**Table: mean nearest-neighbour distance, Debye temperature, density and longitudinal speed of sound for crystals of space group P-43m**

Below are 7 crystals of space group P-43m with their mean nearest-neighbour distance, Debye temperature, density and longitudinal speed of sound. The values were calculated with MACE-MPA-0, using MACE.

<table>
<tr><th>crystal</th><th>mean nearest-neighbour distance (Å)</th><th>elastic Debye temperature (K)</th><th>density (g/cm³)</th><th>longitudinal speed of sound (km/s)</th></tr>
<tr><td>Ti4Pt4SnPb3</td><td>2.72</td><td>221.91</td><td>11.288</td><td>3.865</td></tr>
<tr><td>Ag4SO</td><td>2.15</td><td>112.86</td><td>5.886</td><td>3.221</td></tr>
<tr><td>Si3Ge5</td><td>2.42</td><td>378.66</td><td>4.212</td><td>5.642</td></tr>
<tr><td>Zn3Sb2P4</td><td>2.58</td><td>154.08</td><td>4.343</td><td>3.803</td></tr>
<tr><td>Be3CuS4</td><td>2.14</td><td>436.25</td><td>2.924</td><td>6.337</td></tr>
<tr><td>InB3N4</td><td>1.72</td><td>724.12</td><td>5.183</td><td>8.354</td></tr>
<tr><td>Hf3TiNi4Si4</td><td>2.45</td><td>404.19</td><td>8.261</td><td>5.605</td></tr>
</table>

The Debye temperature is highest for InB3N4 (724.12 K) and lowest for Ag4SO (112.86 K). As a tendency, a higher longitudinal speed of sound goes with a higher Debye temperature. Compare Si3Ge5 with Hf3TiNi4Si4: longitudinal speed of sound 5.642 km/s against 5.605 km/s, Debye temperature 378.66 K against 404.19 K. The longitudinal speed of sound of Si3Ge5 is higher, and still its Debye temperature is lower.